## Sheets that contain tellurium: ionisation energy and minimum direct gap

The table lists ionisation energy and minimum direct gap for 11 sheets that contain tellurium, calculated with LDA in SIESTA 5.4.2. Relaxation of the structures was done earlier, with rev-vdW-DF2.

```
crystal             form  ionisation energy (eV)  minimum direct gap (eV)
WTeSe       single layer                   5.125                     1.22
W2Te3Se         2 layers                   4.807                     1.10
WTe2            2 layers                   4.922                     1.06
WMoTe4          2 layers                   5.070                     1.04
MoTe2           4 layers                   5.018                     1.03
SnBiSbTe4   single layer                   5.205                     0.91
SnSb2Te4    single layer                   5.140                     0.79
GeBi2Te4        2 layers                   5.032                     0.64
GeBiSbTe4       2 layers                   4.922                     0.52
GaBi2SbTe6      2 layers                   5.110                     0.46
GeSnSb4Te8      2 layers                   4.856                     0.38
```

No clear relation between ionisation energy and minimum direct gap shows in this table. WTeSe and GaBi2SbTe6 have nearly equal ionisation energy (5.125 eV, 5.110 eV) but clearly different minimum direct gap (1.22 eV, 0.46 eV). Mean ionisation energy: 4.937 eV for the 3 crystals that contain germanium, 5.050 eV for the others.